The table below lists the outward shift of the neighbours and maximum gap near the Fermi level of 15 aluminium vacancies, calculated with PBE in VASP 6.6.1.

<table>
<tr><th>crystal</th><th>crystal structure</th><th>defect</th><th>mean outward shift of neighbours (Å)</th><th>max. gap near the Fermi level (eV)</th></tr>
<tr><td>Al2GaInO6</td><td>Cm</td><td>Al vacancy (6-fold site), cell of 29 atoms</td><td>0.322</td><td>2.4</td></tr>
<tr><td>Al3GaAs2P2</td><td>Pmm2</td><td>Al vacancy (site 2 of 3), cell of 31 atoms</td><td>0.300</td><td>1.1</td></tr>
<tr><td>MnAl2O4</td><td>spinel</td><td>Al vacancy, cell of 27 atoms</td><td>0.248</td><td>1.6</td></tr>
<tr><td>Al2O3</td><td>C2/m</td><td>Al vacancy (6-fold site), cell of 29 atoms</td><td>0.216</td><td>4.6</td></tr>
<tr><td>Al3GaO6</td><td>Cm</td><td>Al vacancy (site 2 of 3), cell of 29 atoms</td><td>0.203</td><td>3.5</td></tr>
<tr><td>ScAlN2</td><td>R-3m</td><td>Al vacancy, cell of 27 atoms</td><td>0.157</td><td>1.2</td></tr>
<tr><td>LiAl5S8</td><td>F-43m</td><td>Al vacancy (6-fold site), cell of 27 atoms</td><td>0.151</td><td>1.3</td></tr>
<tr><td>Al5BN6</td><td>R3</td><td>Al vacancy (site 2 of 3), cell of 47 atoms</td><td>0.125</td><td>3.2</td></tr>
<tr><td>AlInSe3</td><td>R3c</td><td>Al vacancy, cell of 29 atoms</td><td>0.052</td><td>0.3</td></tr>
<tr><td>Al6PN5</td><td>Cm</td><td>Al vacancy (site 1 of 6), cell of 35 atoms</td><td>0.034</td><td>1.1</td></tr>
<tr><td>Al5AgS8</td><td>F-43m</td><td>Al vacancy (6-fold site), cell of 27 atoms</td><td>0.032</td><td>1.4</td></tr>
<tr><td>Al4SbP3</td><td>R3m</td><td>Al vacancy (site 4 of 4), cell of 31 atoms</td><td>-0.064</td><td>0.4</td></tr>
<tr><td>Al4SbAs3</td><td>Amm2</td><td>Al vacancy (next to 3 As and 1 Sb), cell of 31 atoms</td><td>-0.233</td><td>0.6</td></tr>
<tr><td>BaAl4PbTe8</td><td>P422</td><td>Al vacancy (site 2 of 2), cell of 27 atoms</td><td>-0.248</td><td>0.6</td></tr>
<tr><td>Al2GaSb3</td><td>P3m1</td><td>Al vacancy (site 1 of 2), cell of 23 atoms</td><td>-0.262</td><td>0.3</td></tr>
</table>

Where a crystal has a larger outward shift of the neighbours than another, its maximum gap near the Fermi level is in most cases larger as well. A counterexample is given by the Al vacancy in Al3GaAs2P2 and the Al vacancy in Al5BN6. Although the Al vacancy in Al3GaAs2P2 has the larger outward shift of the neighbours (0.300 Å against 0.125 Å), a smaller maximum gap near the Fermi level is obtained for it (1.1 eV against 3.2 eV). This is also observed for the Al vacancy in Al2GaInO6 and the Al vacancy in Al2O3. Here, the Al vacancy in Al2GaInO6 is found to have the larger outward shift of the neighbours of the two (0.322 Å, against 0.216 Å for the Al vacancy in Al2O3), but a maximum gap near the Fermi level of 2.4 eV, which is smaller than the 4.6 eV of the Al vacancy in Al2O3. The smallest outward shift of the neighbours is obtained for the Al vacancy in Al2GaSb3 (-0.262 Å) and the largest outward shift of the neighbours for the Al vacancy in Al2GaInO6 (0.322 Å). A mean outward shift of the neighbours of -0.186 Å is obtained for the 3 crystals that contain antimony, compared with 0.133 Å for the others.